The table below lists the minimum direct gap, effective hole mass and effective electron mass of 6 crystals of space group P6_3mc, all calculated with optB88-vdW in VASP. Before these calculations, the structures had been relaxed with PBE+D3(BJ).

\begin{tabular}{lrrr}
\hline
crystal & minimum direct gap (eV) & hole mass (mₑ) & electron mass (mₑ) \\
\hline
GaInS2 & 0.90 & 0.3 & 0.154 \\
MoTeSe & 1.30 & 1.1 & 0.504 \\
In2SeS & 0.50 & 0.2 & 0.096 \\
GaInSe2 & 0.32 & 0.1 & 0.068 \\
Ga2TeSe & 0.31 & 0.2 & 0.079 \\
MoSeS & 1.59 & 0.8 & 0.550 \\
\hline
\end{tabular}

Crystals with a larger minimum direct gap tend to have a larger effective electron mass as well, though not in every case. Not every crystal fits. GaInSe2 has a minimum direct gap of 0.32 eV and Ga2TeSe one of 0.31 eV, so the minimum direct gap of GaInSe2 is larger. Yet the effective electron mass of GaInSe2 is smaller: 0.068 mₑ against 0.079 mₑ. Split the table in two. The 3 crystals that contain gallium average 0.51 eV in minimum direct gap, the others 1.13 eV. Of all the crystals here, MoSeS has the largest minimum direct gap (1.59 eV) and Ga2TeSe the smallest (0.31 eV).